## The mean nearest-neighbour distance and formation energy of crystals of three elements

We look at the mean nearest-neighbour distance and formation energy of 14 crystals of three elements. The numbers are calculated, not measured. The method is WC, and the program is SIESTA. Note the difference in origin: the mean atomic mass is set by the formula, while the other values are calculated.

| crystal | structure | mean nearest-neighbour distance (Å) | formation energy (eV/atom) | mean atomic mass (u) |
|---|---|---|---|---|
| TiNb5N6 | Cmmm | 2.1617 | −1.513 | 50 |
| Ca3PbO | Pm-3m | 2.6028 | −1.734 | 69 |
| GaInSb2 | Ima2 | 2.7140 | −0.082 | 107 |
| LiMg2Pd | Heusler | 2.7904 | −0.468 | 40 |
| YNbO4 | P2/c | 1.9756 | −3.319 | 41 |
| Ni3PtGe4 | Pmc2_1 | 2.3753 | −0.346 | 83 |
| NbCuO3 | R-3c | 1.9827 | −2.070 | 41 |
| ScInN2 | P-1 | 2.2546 | −1.154 | 47 |
| AgAsS | Pnma | 2.3471 | −0.050 | 72 |
| NaCuO | P4/mmm | 2.0068 | −0.926 | 34 |
| Rb2Co3S4 | Fmmm | 2.4409 | −0.780 | 53 |
| CaSO4 | F-43m | 1.6094 | −2.037 | 23 |
| In4AsP3 | Pm | 2.5669 | −0.185 | 78 |
| Sr6CaLa7 | Pm | 3.7515 | 0.080 | 110 |

The mean nearest-neighbour distance is largest for Sr6CaLa7 (3.7515 Å). It is smallest for CaSO4 (1.6094 Å). The formation energy and the mean nearest-neighbour distance tend to go together. A higher formation energy mostly comes with a larger mean nearest-neighbour distance. An exception appears with AgAsS and Ca3PbO. Of the two, AgAsS has the higher formation energy: −0.050 eV/atom versus −1.734 eV/atom. Its mean nearest-neighbour distance, however, is smaller: 2.3471 Å versus 2.6028 Å.